# Volume per atom and density of crystals that contain chlorine

Computed with rVV10 (Quantum ESPRESSO): volume per atom and density for 10 crystals that contain chlorine.

| crystal | structure | volume per atom (Å³) | density (g/cm³) |
|---|---|---|---|
| ZrNCl | Pmmn | 19.84 | 3.93 |
| CaZnCl4 | P2/m | 24.42 | 2.80 |
| Hg3Sb2S2Cl8 | C2/m | 27.08 | 4.88 |
| SnCl4 | P2/c | 26.55 | 3.26 |
| PbCl2 | P6_3mc | 28.82 | 5.34 |
| YBi2ClO4 | P4/mmm | 17.12 | 7.35 |
| MgCl2 | CdI2 type | 22.32 | 2.36 |
| HfCl4 | P2/c | 26.72 | 3.98 |
| LaBi2ClO4 | P4/mmm | 18.29 | 7.45 |
| MgZnCl4 | P2/m | 21.93 | 2.92 |

In this set, the volume per atom shows no clear trend with the density. The density follows from mean atomic mass over volume per atom. Taking the mass in u and the volume in Å³, a factor of 1.6605 converts to g/cm³. The density of ZrNCl and HfCl4 is nearly the same, 3.93 g/cm³ vs 3.98 g/cm³, while the volume per atom is 19.84 Å³ vs 26.72 Å³. At 7.45 g/cm³, the density of LaBi2ClO4 is the highest here. The density of MgCl2, 2.36 g/cm³, is the lowest.